All values of volume per atom and lattice parameter c in the table refer to 6 crystals of space group I4/mcm that contain iridium and were computed with UPET at the PET-OMat-S level.

| crystal | volume per atom (Å³) | c (Å) |
|---|---|---|
| IrRu2 | 15.2 | 5.1599 |
| Ni2Ir | 13.5 | 5.0755 |
| Zr2Ir | 20.5 | 5.7344 |
| Ta2Ir | 17.7 | 5.2582 |
| CuIr2 | 13.9 | 4.3917 |
| Co2Ir | 13.6 | 5.0403 |

The lattice parameter c ranges from 4.3917 Å for CuIr2 to 5.7344 Å for Zr2Ir. The volume per atom and the lattice parameter c tend to increase together, so that crystals whose volume per atom is larger mostly show a larger lattice parameter c. Not all pairs follow the trend. For CuIr2, the volume per atom is larger than for Ni2Ir (13.9 Å³ against 13.5 Å³), while the lattice parameter c of CuIr2 (4.3917 Å) is smaller than that of Ni2Ir (5.0755 Å).